# A table of crystals that contain mercury with their band gaps

We start from a table of 6 crystals that contain mercury. The columns give the band gaps, which were obtained from PBE calculations run in Quantum ESPRESSO 7.5. The structures used here were relaxed beforehand with PBEsol. Note the difference in kind here: the mean atomic mass comes from the formula alone, not from the calculations.

```
crystal            band gap (eV)  mean atomic mass (u)
Hg2SeS (P-4m2)               0.0                128.05
Ni4HgGe (P-6m2)              0.0                 84.67
MnHg (CsCl type)             0.0                127.76
Zn2CdHgSe4 (P3m1)            0.2                 94.96
Cd2HgF6 (Immm)               1.9                 59.93
MgHgSi2O6 (R3)               2.1                 37.71
```

Now compare band gap with mean atomic mass. On the whole, the crystals with a larger band gap are the ones whose mean atomic mass is lower. A departure from this is found for Zn2CdHgSe4 and Ni4HgGe. Although the band gap of Zn2CdHgSe4 is larger (0.2 eV versus 0.0 eV), its mean atomic mass is higher (94.96 u versus 84.67 u).

With PBE, calculated band gaps usually come out smaller than the measured ones.